Listed below are the outward shift of the neighbours and maximum gap near the Fermi level of 7 point defects in crystals that contain phosphorus, as calculated with PBEsol in VASP 6.6.1.

```
crystal      crystal structure                                                                                         defect  mean outward shift of neighbours (Å)  max. gap near the Fermi level (eV)
Al6GaAs6P                   Cm                                               P-on-As antisite (site 6 of 6), cell of 28 atoms                                  −0.1                                1.30
Al3Ga2In2P7              I-4m2                                                            In-on-Ga antisite, cell of 28 atoms                                   0.1                                1.45
GaIn2As2P                 Imm2                                           As vacancy (next to 2 Ga and 2 In), cell of 29 atoms                                  −0.2                                0.77
Ga6As5P                   P3m1                                               P-on-As antisite (site 1 of 5), cell of 36 atoms                                  −0.1                                0.58
GaIn2P3                   P3m1  P vacancy (next to 1 Ga and 3 In), +0.5% biaxial strain in the (0001) plane, cell of 23 atoms                                  −0.2                                0.24
AlGa4As4P                  R3m                                               P-on-As antisite (site 1 of 4), cell of 30 atoms                                  −0.1                                0.81
Al3In2P5                   R3m                                              Al-on-In antisite (site 1 of 2), cell of 30 atoms                                  −0.1                                1.23
```

Crystals with a larger outward shift of the neighbours mostly have a larger maximum gap near the Fermi level as well. An exception: the P-on-As antisite in Ga6As5P has an outward shift of the neighbours of −0.1 Å and the As vacancy in GaIn2As2P one of −0.2 Å, so the outward shift of the neighbours of the P-on-As antisite in Ga6As5P is larger. Even so, the maximum gap near the Fermi level of the P-on-As antisite in Ga6As5P (0.58 eV) is smaller than that of the As vacancy in GaIn2As2P (0.77 eV). Averaged over the 4 crystals that contain aluminium, the maximum gap near the Fermi level is 1.20 eV. For the remaining crystals the mean is 0.53 eV.